### Crystals of space group P4/mmm: density, formation energy, volume per atom and density of states near the Fermi level

Calculated values of density, formation energy, volume per atom and density of states near the Fermi level are tabulated for 7 crystals of space group P4/mmm. The method is MS2 and the program VASP 6.6.1.

<table>
<tr><th>crystal</th><th>density (g/cm³)</th><th>formation energy (eV/atom)</th><th>volume per atom (Å³)</th><th>DOS within 0.2 eV of the Fermi level (states/eV per atom)</th></tr>
<tr><td>TiRh2W</td><td>12.600</td><td>-0.4181</td><td>14.415</td><td>0.8</td></tr>
<tr><td>Ag3Au</td><td>12.869</td><td>-0.0319</td><td>16.793</td><td>0.3</td></tr>
<tr><td>CdSnSe2</td><td>6.604</td><td>-0.4302</td><td>24.457</td><td>0.2</td></tr>
<tr><td>CdPbSe2</td><td>7.667</td><td>-0.4449</td><td>25.857</td><td>0.1</td></tr>
<tr><td>CdGeSe2</td><td>6.431</td><td>-0.3168</td><td>22.142</td><td>0.1</td></tr>
<tr><td>ZnPt</td><td>15.580</td><td>-0.5699</td><td>13.880</td><td>0.2</td></tr>
<tr><td>Co2AgIr</td><td>12.934</td><td>0.2104</td><td>13.415</td><td>0.7</td></tr>
</table>

The volume per atom tends to fall as the density rises. The tendency does not hold for CdPbSe2 and CdGeSe2. Although CdPbSe2 has the higher density of the two (7.667 g/cm³, 6.431 g/cm³), its volume per atom of 25.857 Å³ is larger than the 22.142 Å³ of CdGeSe2. Density is mass per volume, and here the mass decides it: an average of 119.39 u per atom in CdPbSe2 against 85.75 u in CdGeSe2. Hence CdPbSe2 is denser despite its larger volume per atom. Crystals that contain selenium (3 of them) have an average volume per atom of 24.152 Å³, and the others one of 14.626 Å³.